The rows hold 6 zinc-doped crystals that contain tellurium. Their change in volume per atom and distance to the site's neighbours are calculated values, obtained with SevenNet-0 in SevenNet.

| crystal | crystal structure | defect | change in volume (%) | mean distance to neighbours (Å) |
|---|---|---|---|---|
| AlAgSnTe4 | I-4 | Zn-doped, cell of 35 atoms | -1.3 | 2.6910 |
| In4CuAg3Te8 | P-4 | Zn-doped, cell of 32 atoms | -1.6 | 2.6992 |
| CdTe | wurtzite | Zn-doped, cell of 36 atoms | -1.1 | 2.7135 |
| Cd2HgTe3 | Pm | Zn-doped, cell of 24 atoms | -1.7 | 2.7209 |
| InTe | rock salt | Zn-doped, cell of 32 atoms | -1.9 | 2.9431 |
| TlBiTe2 | R-3m | Zn-doped, cell of 28 atoms | -2.9 | 3.2494 |

The change in volume per atom ranges from -2.9 % for Zn-doped TlBiTe2 to -1.1 % for Zn-doped CdTe. Where the distance to the site's neighbours is larger, the change in volume per atom is mostly smaller. Zn-doped CdTe and Zn-doped AlAgSnTe4 go against this. Zn-doped CdTe has the larger distance to the site's neighbours (2.7135 Å against 2.6910 Å) but the larger change in volume per atom (-1.1 % against -1.3 %).